The table below lists the outward shift of the neighbours and maximum shift of a host atom of 15 point defects in crystals that contain gallium, all calculated with SevenNet-0 in SevenNet.

<table>
<tr><th>crystal</th><th>crystal structure</th><th>defect</th><th>mean outward shift of neighbours (Å)</th><th>max. shift of a host atom (Å)</th></tr>
<tr><td>Ga4In3Sb4As3</td><td>R3m</td><td>In vacancy (next to 4 As), cell of 41 atoms</td><td>-0.3</td><td>0.474</td></tr>
<tr><td>Ga4As3P</td><td>I-42m</td><td>As vacancy (site 2 of 2), cell of 31 atoms</td><td>-0.3</td><td>0.496</td></tr>
<tr><td>MgScGaO4</td><td>R3m</td><td>O vacancy (next to 1 Ga and 3 Sc), cell of 27 atoms</td><td>-0.1</td><td>0.890</td></tr>
<tr><td>SrGa2</td><td>P6/mmm</td><td>Ga vacancy, cell of 23 atoms</td><td>-0.1</td><td>0.126</td></tr>
<tr><td>Ga3InC3</td><td>P-6m2</td><td>Ga-on-In antisite, cell of 28 atoms</td><td>-0.1</td><td>0.118</td></tr>
<tr><td>AlGaAsP</td><td>P3m1</td><td>P-on-As antisite, cell of 36 atoms</td><td>-0.1</td><td>0.078</td></tr>
<tr><td>InGaZnO4</td><td>Imma</td><td>Zn-on-In antisite, cell of 28 atoms</td><td>0.0</td><td>0.075</td></tr>
<tr><td>GaAlP2</td><td>I-42d</td><td>P-on-Ga antisite, cell of 32 atoms</td><td>0.0</td><td>0.043</td></tr>
<tr><td>Li3Ga2Ag3</td><td>P-6m2</td><td>Ga vacancy (site 1 of 2), cell of 23 atoms</td><td>0.0</td><td>0.059</td></tr>
<tr><td>YAl2GaN4</td><td>P-42m</td><td>Ga-on-Al antisite, cell of 32 atoms</td><td>0.1</td><td>0.072</td></tr>
<tr><td>Zn2Ga3InO8</td><td>R-3m</td><td>O vacancy (next to 3 Ga and 1 Zn), cell of 27 atoms</td><td>0.1</td><td>0.318</td></tr>
<tr><td>Zn2Al3GaO8</td><td>Cm</td><td>Zn vacancy (site 2 of 2), cell of 27 atoms</td><td>0.1</td><td>0.166</td></tr>
<tr><td>Al7GaAs8</td><td>C2/m</td><td>Al vacancy (site 4 of 4), cell of 31 atoms</td><td>0.1</td><td>0.266</td></tr>
<tr><td>GaSe</td><td>–</td><td>Se-on-Ga antisite, sheet, cell of 64 atoms</td><td>0.1</td><td>0.193</td></tr>
<tr><td>GaAlAs2</td><td>P2/m</td><td>Ga vacancy, cell of 31 atoms</td><td>0.3</td><td>1.207</td></tr>
</table>

There is no obvious link between maximum shift of a host atom and outward shift of the neighbours among these crystals. Of the crystals listed, 5 contain arsenic. Their mean maximum shift of a host atom is 0.504 Å, while the others have a mean of 0.206 Å. The largest maximum shift of a host atom in the table belongs to the Ga vacancy in GaAlAs2 (1.207 Å). The smallest maximum shift of a host atom belongs to the P-on-Ga antisite in GaAlP2 (0.043 Å).